### Calculated minimum optical phonon frequency, density and lattice parameter a of crystals of the Cu3Au type

This table covers 6 crystals of the Cu3Au type. For each one it gives the minimum optical phonon frequency, density and lattice parameter a. We calculated these with PBE+rVV10L, using VASP.

```
crystal,min. optical phonon at Γ (cm⁻¹),density (g/cm³),a (Å)
AuPd3,123.41,13.675,3.9725
Ag3Au,98.30,12.405,4.1151
Cu3Au,118.81,12.090,3.7618
AuSn3,19.56,9.362,4.6121
La3Pb,72.22,8.022,5.0548
La3In,38.91,6.892,5.0405
```

Crystals with a higher minimum optical phonon frequency mostly have a higher density as well. This is a trend, not a strict rule. Cu3Au and Ag3Au go against this trend. The minimum optical phonon frequency of Cu3Au is higher (118.81 cm⁻¹ against 98.30 cm⁻¹). But its density is lower (12.090 g/cm³ against 12.405 g/cm³). Of all the crystals, AuPd3 has the highest density (13.675 g/cm³). La3In has the lowest density (6.892 g/cm³).